**A look at elastic constant C11 and elastic constant C33 in crystals of three elements**

Using the unnamed code and HISS, we calculated the elastic constant C11 and elastic constant C33 for 12 crystals of three elements, and the table shows the results.

<table>
<tr><th>crystal</th><th>structure</th><th>C11 (GPa)</th><th>C33 (GPa)</th></tr>
<tr><td>TiAlPt2</td><td>P4/mmm</td><td>364.3</td><td>327.07</td></tr>
<tr><td>TiAlAg2</td><td>P4/mmm</td><td>157.8</td><td>99.00</td></tr>
<tr><td>BaMgAl3</td><td>I-4m2</td><td>86.5</td><td>95.34</td></tr>
<tr><td>Zn2SeO</td><td>P-4m2</td><td>172.4</td><td>108.32</td></tr>
<tr><td>ZnCd3Te4</td><td>P3m1</td><td>67.2</td><td>83.59</td></tr>
<tr><td>BaMgGa3</td><td>I-4m2</td><td>84.2</td><td>86.62</td></tr>
<tr><td>Ti3AsO2</td><td>P-3m1</td><td>160.2</td><td>310.05</td></tr>
<tr><td>InAgSe2</td><td>R-3m</td><td>114.4</td><td>92.89</td></tr>
<tr><td>HfCdN2</td><td>P3m1</td><td>356.4</td><td>388.78</td></tr>
<tr><td>LiGaSe2</td><td>I-42d</td><td>61.0</td><td>61.10</td></tr>
<tr><td>LaCuO2</td><td>P6_3/mmc</td><td>172.4</td><td>218.44</td></tr>
<tr><td>Be4CdTe5</td><td>I-4m2</td><td>110.4</td><td>99.52</td></tr>
</table>

The elastic constant C11 generally follows the elastic constant C33. Crystals with a higher elastic constant C33 mostly show a higher elastic constant C11, even if not all of them do. The trend does not hold for Ti3AsO2 and Zn2SeO. With 310.05 GPa against 108.32 GPa, Ti3AsO2 is the one whose elastic constant C33 is higher, but its elastic constant C11 is lower (160.2 GPa against 172.4 GPa).